Table of maximum shift of a host atom and outward shift of the neighbours for silicon vacancies

The maximum shift of a host atom and outward shift of the neighbours of 14 silicon vacancies follow. They were calculated with UPET 0.3.1, using PET-OMAD-S.

| crystal | crystal structure | defect | max. shift of a host atom (Å) | mean outward shift of neighbours (Å) |
|---|---|---|---|---|
| CaZn2Si2 | Imm2 | Si vacancy (4-fold site), cell of 24 atoms | 0.09 | 0.00 |
| TiNiSi4 | R-3m | Si vacancy (7-fold site), cell of 23 atoms | 0.10 | -0.01 |
| NbAlSiC | R3m | Si vacancy, cell of 27 atoms | 0.12 | -0.02 |
| TaWSi4 | C2/m | Si vacancy (next to 5 Si, 2 Ta and 3 W), cell of 35 atoms | 0.13 | -0.02 |
| W2MoSi4Ge2 | Cm | Si vacancy (next to 2 Ge, 3 Si and 5 W), cell of 26 atoms | 0.16 | -0.03 |
| W4Si7Ge | Amm2 | Si vacancy (site 3 of 5), cell of 23 atoms | 0.16 | -0.03 |
| TaSi5C6 | P3m1 | Si vacancy (site 2 of 5), cell of 47 atoms | 0.21 | 0.19 |
| Ti4NiPt3Si8 | Pm | Si vacancy (next to 4 Pt and 2 Ti), cell of 31 atoms | 0.36 | 0.01 |
| Si2GeC | R3m | Si vacancy (4-fold site), cell of 27 atoms | 0.44 | 0.16 |
| Si3C | P-4m2 | Si vacancy (next to 2 C), cell of 31 atoms | 0.49 | 0.29 |
| CaSi2 | CdI2 type | Si vacancy, cell of 26 atoms | 0.50 | -0.48 |
| Si10GeSn | Cm | Si vacancy (site 8 of 10), cell of 35 atoms | 0.84 | -0.39 |
| Si9Ge | Cm | Si vacancy (site 5 of 9), cell of 29 atoms | 1.01 | -0.45 |
| Si6GeC5 | P31m | Si vacancy (site 3 of 3), cell of 35 atoms | 1.84 | 0.02 |

No consistent relation between the outward shift of the neighbours and the maximum shift of a host atom appears in this set. The mean outward shift of the neighbours is 0.13 Å for the 5 crystals that contain carbon, and -0.16 Å for the rest. The largest outward shift of the neighbours belongs to the Si vacancy in Si3C, at 0.29 Å. The smallest outward shift of the neighbours belongs to the Si vacancy in CaSi2, at -0.48 Å.